**Results for crystals that contain tantalum: volume per atom and density of states near the Fermi level**

We consider 9 crystals that contain tantalum. Their volume per atom and density of states near the Fermi level were computed in VASP 6.6.1 at the HSE06 level and are listed below. Unlike the other columns, the mean atomic mass requires no calculation. The formula determines it.

| crystal | structure | mean atomic mass (u) | volume per atom (Å³) | DOS within 0.2 eV of the Fermi level (states/eV per atom) |
|---|---|---|---|---|
| TiTaMoC3 | P3m1 | 60.1 | 10.35 | 0.3 |
| TiTa3C4 | Pm-3m | 79.8 | 10.76 | 0.2 |
| TaNbC2 | P-6m2 | 74.5 | 10.98 | 0.3 |
| ZrTa3C4 | Pm-3m | 85.3 | 11.38 | 0.2 |
| TaC | zinc blende | 96.5 | 13.83 | 0.3 |
| TaAl3 | I4/mmm | 65.5 | 15.63 | 0.1 |
| TaP | rock salt | 106.0 | 15.79 | 0.6 |
| TaPt | CsCl type | 188.0 | 16.74 | 1.0 |
| TaGe | zinc blende | 126.8 | 24.57 | 0.5 |

The volume per atom reaches its maximum for TaGe and its minimum for TiTaMoC3. The two values are 24.57 Å³ and 10.35 Å³. The mean atomic mass and the volume per atom tend to rise together. Where the mean atomic mass is higher, the volume per atom is mostly larger too. Not every pair follows this. TiTa3C4 has a mean atomic mass of 79.8 u, and TaAl3 one of 65.5 u. The volume per atom of TiTa3C4 is smaller, however, at 10.76 Å³ compared with 15.63 Å³. We may divide the table into two groups. The 5 crystals that contain carbon have a mean volume per atom of 11.46 Å³. The others have one of 18.18 Å³.